For 6 films with (111) faces that contain silver, the table gives the surface energy, work function and mean nearest-neighbour distance as calculated with PBE in VASP 6.6.1.

| crystal | crystal structure | film | surface energy (J/m²) | work function (eV) | mean nearest-neighbour distance (Å) |
|---|---|---|---|---|---|
| Co3Ag(111) | Cu3Au type | 8.5 Å | 1.3 | 4.843 | 2.4707 |
| NiAg3(111) | Cu3Au type | 9.2 Å | 0.9 | 4.606 | 2.7470 |
| Ag3Pd(111) | Cu3Au type | 7.1 Å | 0.8 | 4.600 | 2.8559 |
| TaAg3(111) | Cu3Au type | 9.6 Å | 0.9 | 4.359 | 2.7670 |
| InAg3(111) | Cu3Au type | 4.9 Å | 0.6 | 4.186 | 2.9906 |
| Al3Ag(111) | Cu3Au type | 18.8 Å | 0.6 | 4.106 | 2.8735 |

The work function ranges from 4.106 eV for Al3Ag(111) to 4.843 eV for Co3Ag(111). The work function mostly decreases as the mean nearest-neighbour distance increases: a larger mean nearest-neighbour distance usually comes with a smaller work function. Compared with TaAg3(111), Ag3Pd(111) has a larger mean nearest-neighbour distance (2.8559 Å against 2.7670 Å) but a larger work function (4.600 eV against 4.359 eV), contrary to the trend.